For 9 crystals of four elements, the table gives Debye temperature, longitudinal speed of sound and refractive index. The values come from PBEsol calculations that I run in VASP.

```json
[
  {"crystal": "Sc2AlGaN4", "structure": "P3m1", "elastic Debye temperature (K)": 570, "longitudinal speed of sound (km/s)": 7.9, "long-wavelength refractive index": 2.49},
  {"crystal": "SiGeN2O", "structure": "P2_1", "elastic Debye temperature (K)": 627, "longitudinal speed of sound (km/s)": 7.2, "long-wavelength refractive index": 1.93},
  {"crystal": "Y2ScGaN4", "structure": "C2/m", "elastic Debye temperature (K)": 567, "longitudinal speed of sound (km/s)": 7.2, "long-wavelength refractive index": 3.19},
  {"crystal": "Sc2TiSnO7", "structure": "Cm", "elastic Debye temperature (K)": 454, "longitudinal speed of sound (km/s)": 6.8, "long-wavelength refractive index": 2.05},
  {"crystal": "LuGaIn2O6", "structure": "P-6m2", "elastic Debye temperature (K)": 391, "longitudinal speed of sound (km/s)": 5.7, "long-wavelength refractive index": 2.18},
  {"crystal": "VIn2PO8", "structure": "Amm2", "elastic Debye temperature (K)": 439, "longitudinal speed of sound (km/s)": 5.5, "long-wavelength refractive index": 1.93},
  {"crystal": "Hf2ZnCdO6", "structure": "R3", "elastic Debye temperature (K)": 335, "longitudinal speed of sound (km/s)": 5.0, "long-wavelength refractive index": 2.17},
  {"crystal": "Y3BiSe2O4", "structure": "Amm2", "elastic Debye temperature (K)": 294, "longitudinal speed of sound (km/s)": 4.5, "long-wavelength refractive index": 2.72},
  {"crystal": "Mg2AlAgSe4", "structure": "I-42m", "elastic Debye temperature (K)": 227, "longitudinal speed of sound (km/s)": 4.3, "long-wavelength refractive index": 2.41}
]
```

The Debye temperature hardly separates Sc2AlGaN4 (570 K) from Y2ScGaN4 (567 K), while the refractive index does: 2.49 for Sc2AlGaN4, 3.19 for Y2ScGaN4. Sorting by Debye temperature does not bring the refractive index into any clear order in this set. Of the crystals in the table, 6 contain oxygen. Their mean refractive index is 2.16, against 2.70 for the others.